For 17 point defects in crystals that contain magnesium, the table reports the change in volume per atom and distance to the site's neighbours. All entries come from CHGNet 0.3.0+D3(BJ) calculations that we run in the chgnet package.

\begin{tabular}{lrrrr}
\hline
crystal & crystal structure & defect & change in volume (\%) & mean distance to neighbours (Å) \\
\hline
MgGeN2 & R3m & C-doped, cell of 28 atoms & 0.45 & 2.025 \\
Mg6SbPN2 & P4/mmm & 25\% O & -0.73 & 2.119 \\
MgZnSi2O6 & R3 & 25\% Ga & 4.24 & 1.958 \\
MgZnW2O8 & P2 & F-doped, cell of 24 atoms & 0.55 & 2.014 \\
MgZn3O4 & P3m1 & 5.56\% Ag & 1.41 & 2.254 \\
MgHfTiO5 & Amm2 & V-doped, cell of 48 atoms & -1.33 & 1.999 \\
BaSrMgTeO6 & F-43m & 8.33\% N & 0.16 & 2.066 \\
BaMgF4 & Cmc2\_1 & 6.25\% Cl & 5.31 & 2.317 \\
MgTiO3 & R-3 & Al-doped, cell of 40 atoms & -1.28 & 1.948 \\
MgZnGe2O6 & R3 & Au-doped, cell of 40 atoms & 2.43 & 2.198 \\
MgCd2Te2Se & P3m1 & Bi-doped, cell of 24 atoms & 0.42 & 2.853 \\
CaMgCl4 & C2/m & O-doped, cell of 36 atoms & -1.82 & 2.002 \\
MgSiN2 & R3m & C-doped, cell of 28 atoms & 0.58 & 1.888 \\
Mg3Zn2S5 & I4/mmm & 6.67\% Ag & 0.45 & 2.675 \\
Mg2H2O3 & P-3m1 & P-doped, cell of 28 atoms & 10.58 & 2.390 \\
MgZn2HgTe4 & P-4m2 & V-doped, cell of 32 atoms & -0.82 & 2.558 \\
MgZnO2 & Pmn2\_1 & 12.5\% N, +1\% biaxial strain in the (001) plane & 0.56 & 1.994 \\
\hline
\end{tabular}

We find no clear trend linking the distance to the site's neighbours to the change in volume per atom across these crystals. MgZnSi2O6 with 25% Ga and Al-doped MgTiO3 have nearly the same distance to the site's neighbours (1.958 Å and 1.948 Å) but clearly different change in volume per atom (4.24 % and −1.28 %).